The density and lattice parameter a in this table come from PBEsol calculations in the unnamed plane-wave code and cover 10 crystals of space group P-62m that contain germanium. I took the mean atomic mass straight from the formula, not from the calculations.

| crystal | density (g/cm³) | a (Å) | mean atomic mass (u) |
|---|---|---|---|
| TiVGe | 6.42 | 6.808 | 57.1 |
| TiNbGe | 7.34 | 6.852 | 71.1 |
| TiNiGe | 7.35 | 6.177 | 59.7 |
| TiPdGe | 8.24 | 6.553 | 75.6 |
| Cu2Ge | 8.54 | 7.010 | 66.6 |
| MnPdGe | 9.11 | 7.019 | 78.0 |
| FeMoGe | 9.32 | 6.123 | 74.8 |
| TiTaGe | 10.46 | 6.827 | 100.5 |
| HfFeGe | 11.56 | 6.445 | 102.3 |
| TaFeGe | 12.49 | 6.178 | 103.1 |

Lattice parameter a ranges from 6.123 Å for FeMoGe up to 7.019 Å for MnPdGe. Lattice parameter a does not follow density in any obvious way in these data. For the crystals that contain iron, 3 in all, the lattice parameter a averages 6.249 Å. For the remaining ones it averages 6.749 Å.